**Results: density and maximum zone-centre phonon frequency without LO shift of crystals that contain aluminium**

In the table, 6 crystals that contain aluminium are listed together with their density and maximum zone-centre phonon frequency without LO shift, obtained from r2SCAN calculations performed in VASP. No calculation is involved in the mean atomic mass, which is determined by the formula.

| crystal | density (g/cm³) | max. phonon at Γ, no LO shift (cm⁻¹) | mean atomic mass (u) |
|---|---|---|---|
| Al3Co (P4/mmm) | 4.2 | 330.0 | 35.0 |
| Al3Co (Cu3Au type) | 4.4 | 421.2 | 35.0 |
| NbAl3 (Cmmm) | 4.4 | 362.7 | 43.5 |
| Al3Co2 (P-3m1) | 5.0 | 396.3 | 39.8 |
| NbAlCu2 (P4/mmm) | 7.4 | 298.2 | 61.7 |
| NbAlRu2 (Heusler) | 9.2 | 307.8 | 80.5 |

The mean atomic masses roughly run against the maximum zone-centre phonon frequencies without LO shift, with the lower mean atomic masses found mostly among the crystals of higher maximum zone-centre phonon frequency without LO shift. Compare Al3Co2 and Al3Co (P4/mmm): the maximum zone-centre phonon frequency without LO shift is higher for Al3Co2 (396.3 cm⁻¹ against 330.0 cm⁻¹), whereas the mean atomic mass of Al3Co2 is higher (39.8 u against 35.0 u). This does not follow the tendency.